## Results for films that contain strontium: mean nearest-neighbour distance and surface energy

Below you find the mean nearest-neighbour distance and surface energy for 9 films that contain strontium. The numbers are calculated values. We used PBE in SIESTA.

| crystal | crystal structure | film | mean nearest-neighbour distance (Å) | surface energy (J/m²) |
|---|---|---|---|---|
| SrCl2(110) | fluorite | 22.0 Å | 3.01 | 0.31 |
| Sr2AuC(001) | Cmcm | 12.5 Å | 2.75 | 0.63 |
| SrF2(110) | fluorite | 8.2 Å | 2.45 | 0.66 |
| Sr2N(11-20) | R-3m | 7.7 Å | 2.39 | 0.75 |
| SrPd2As2(100) | I4/mmm | 4.4 Å | 2.62 | 0.75 |
| SrLa(11-20) | WC type | 3.9 Å | 3.77 | 0.81 |
| SrCu2O3(100) | Cmmm | 6.0 Å | 2.04 | 0.91 |
| BaSrCuO3(010) | Imm2 | 6.0 Å | 2.17 | 1.05 |
| Sr2HfO4(010) | Pbam | 5.2 Å | 2.17 | 1.25 |

SrLa(11-20) has the largest mean nearest-neighbour distance in the table, at 3.77 Å. SrCu2O3(100) has the smallest mean nearest-neighbour distance, at 2.04 Å. The mean nearest-neighbour distance and the surface energy mostly move in opposite directions here. Where the mean nearest-neighbour distance is larger, the surface energy is usually lower. SrLa(11-20) and SrF2(110) break the pattern. SrLa(11-20) has the larger mean nearest-neighbour distance, at 3.77 Å against 2.45 Å. Its surface energy, 0.81 J/m², is higher than the 0.66 J/m² of SrF2(110).